# Calculated minimum direct gap, ionisation energy and electron affinity of single layers

Calculations with PW91, run in VASP, provide the minimum direct gap, ionisation energy and electron affinity of the 7 single layers below.

| crystal | minimum direct gap (eV) | ionisation energy (eV) | electron affinity (eV) |
|---|---|---|---|
| GaInSe2 | 1.586 | 5.935 | 4.446 |
| GaInS2 | 1.980 | 6.363 | 4.492 |
| HfSe2 | 1.474 | 5.639 | 5.001 |
| GeSn3O4 | 2.684 | 5.407 | 2.765 |
| AuI | 2.343 | 5.075 | 2.919 |
| AuBr | 2.097 | 5.473 | 3.376 |
| GaInTe2 | 1.402 | 5.403 | 4.078 |

A larger minimum direct gap generally goes along with a smaller electron affinity in this table, although the trend is not strict. Compared with GaInTe2, GaInS2 has a larger minimum direct gap (1.980 eV against 1.402 eV) and still an electron affinity that is larger (4.492 eV against 4.078 eV).

Averaged over the 3 crystals that contain indium, the electron affinity is 4.339 eV. The remaining crystals average 3.515 eV. Of all entries, HfSe2 has the largest electron affinity (5.001 eV) and GeSn3O4 the smallest electron affinity (2.765 eV).